## Table of density and lattice parameter a for crystals with the cubic perovskite structure

For 8 crystals with the cubic perovskite structure, the table gives the density and lattice parameter a as calculated with PET-OMat-S+D3(BJ) in UPET. Mean atomic masses are given by the formula of each crystal and are not calculated results.

| crystal | mean atomic mass (u) | density (g/cm³) | a (Å) |
|---|---|---|---|
| RbNiF3 | 40.2 | 4.8 | 4.102 |
| CsMgF3 | 42.8 | 4.7 | 4.219 |
| CsCdBr3 | 97.0 | 4.7 | 5.544 |
| RbFeF3 | 39.7 | 4.4 | 4.214 |
| CsGeBr3 | 89.1 | 4.3 | 5.539 |
| RbMnF3 | 39.5 | 4.2 | 4.284 |
| RbMgF3 | 33.4 | 4.0 | 4.091 |
| KMgF3 | 24.1 | 3.1 | 4.016 |

The mean atomic mass and the lattice parameter a mostly rise together: crystals with a higher mean atomic mass usually show a larger lattice parameter a. RbNiF3 and RbMnF3 go against this tendency: RbNiF3 has the higher mean atomic mass of the two (40.2 u against 39.5 u), yet its lattice parameter a, 4.102 Å, is smaller than that of RbMnF3, 4.284 Å.